The rows hold 9 crystals of space group F-43m. Their volume per atom, maximum zone-centre phonon frequency without LO shift and formation energy are calculated values, obtained with PBE in VASP.

```
crystal,volume per atom (Å³),"max. phonon at Γ, no LO shift (cm⁻¹)",formation energy (eV/atom)
AlCuWMo,14.89,283,0.17
SrLaTaZnO6,13.16,827,-2.74
MgGa4CdO8,11.42,708,-1.87
SrCaHfTiO6,12.95,847,-3.22
BaCaLaAsO6,14.77,733,-2.44
AuHg2Bi,24.69,62,0.16
BaSiSO6,10.89,587,-1.21
Cu2AuBi,18.51,88,0.27
BaCaLuAsO6,13.15,756,-2.57
```

Formation energy and maximum zone-centre phonon frequency without LO shift run in opposite directions, as a rule. A higher formation energy mostly comes with a lower maximum zone-centre phonon frequency without LO shift. One exception is AlCuWMo. Its formation energy is higher than that of AuHg2Bi, 0.17 eV/atom against 0.16 eV/atom. Yet its maximum zone-centre phonon frequency without LO shift is higher, 283 cm⁻¹ against 62 cm⁻¹. Averaged over the 6 crystals that contain oxygen, the maximum zone-centre phonon frequency without LO shift is 743 cm⁻¹. Over all other crystals it is 144 cm⁻¹. With PBE, expect volumes a little above measured values and densities a little below. Whether each of these crystals can be made is not shown by such calculations. Some are purely hypothetical.